# Crystals of space group P3m1: elastic constant C12, elastic constant C11 and density

I calculated the elastic constant C12, elastic constant C11 and density of 12 crystals of space group P3m1 with PET-OMat-S, running UPET, and set out the values in the table below.

```
crystal     C12 (GPa)  C11 (GPa)  density (g/cm³)
CsNaNbSe2        18.4         42             4.57
Mg2HgTe3         27.2         54             4.95
LaZnAuAs2        42.1        121             7.88
Mg3Hg3SeS5       42.5         75             4.94
In2Pd2Bi         66.3        103             9.66
Si3PbC4          77.8        338             5.71
TiVSnC           84.2        126             5.48
VSi4C5          104.6        425             3.46
InNi2Au2        113.3        128            12.78
NiPd            136.2        279            10.35
WMoSiC          191.7        390            10.52
VW2CN2          193.7        624            12.74
```

There is a tendency, though not a strict one, for the elastic constant C12 to increase with the elastic constant C11. I note an exception in Si3PbC4 and InNi2Au2. Although Si3PbC4 has a higher elastic constant C11 (338 GPa) than InNi2Au2 (128 GPa), its elastic constant C12 of 77.8 GPa is lower than the 113.3 GPa found for InNi2Au2. The elastic constant C12 ranges from 18.4 GPa for CsNaNbSe2 to 193.7 GPa for VW2CN2.